We calculated minimum direct gap, mean nearest-neighbour distance and effective electron mass for 7 crystals that contain zirconium with r2SCAN in VASP, and the results are collected in the table below.

```
crystal,structure,minimum direct gap (eV),mean nearest-neighbour distance (Å),electron mass (mₑ)
ZrTiO4,P2_12_12,3.15,1.963,3.608
CaZrO3,Cm,3.62,2.093,1.214
ZrO2,Pnma,4.86,1.999,1.156
Zr3HfS8,P1,1.34,2.543,0.679
SrZrAl2O6,P4/mmm,2.73,1.979,0.645
ZrSi2GeO8,P3,5.30,1.653,0.642
ZrRuTe,half-Heusler,1.44,2.725,0.433
```

For minimum direct gap, the range runs from 1.34 eV for Zr3HfS8 up to 5.30 eV for ZrSi2GeO8. In most cases a larger mean nearest-neighbour distance goes along with a smaller minimum direct gap. Compare CaZrO3 with SrZrAl2O6: CaZrO3 has the larger mean nearest-neighbour distance, 2.093 Å against 1.979 Å, and still its minimum direct gap is larger, 3.62 eV against 2.73 eV. Look at ZrO2 and SrZrAl2O6: with mean nearest-neighbour distance at 1.999 Å and 1.979 Å they are close, yet the minimum direct gap is 4.86 eV for one and 2.73 eV for the other.